The table lists the density of states near the Fermi level, formation energy and mean nearest-neighbour distance of 8 crystals of space group I-4m2 that contain oxygen, calculated with PBEsol in VASP.

\begin{tabular}{lrrr}
\hline
crystal & DOS within 0.2 eV of the Fermi level (states/eV per atom) & formation energy (eV/atom) & mean nearest-neighbour distance (Å) \\
\hline
ZrTeO & 0.192 & -1.159 & 2.3687 \\
Li2PdPbO4 & 0.209 & -1.202 & 2.1550 \\
SnBiO4 & 0.282 & -1.319 & 2.1099 \\
ErSbO4 & 0.966 & -2.282 & 2.0195 \\
HfWO4 & 0.409 & -2.593 & 2.0095 \\
MnCoCu2O4 & 0.427 & -0.838 & 1.9775 \\
MnCoAg2O4 & 0.723 & -0.624 & 1.9631 \\
CdCu4O5 & 0.985 & -0.556 & 1.9590 \\
\hline
\end{tabular}

The density of states near the Fermi level ranges from 0.192 states/eV per atom for ZrTeO to 0.985 states/eV per atom for CdCu4O5. On the whole, the density of states near the Fermi level is lower where the mean nearest-neighbour distance is larger. ErSbO4 goes against this: its mean nearest-neighbour distance is larger than that of MnCoCu2O4 (2.0195 Å against 1.9775 Å), yet its density of states near the Fermi level is higher (0.966 states/eV per atom against 0.427 states/eV per atom).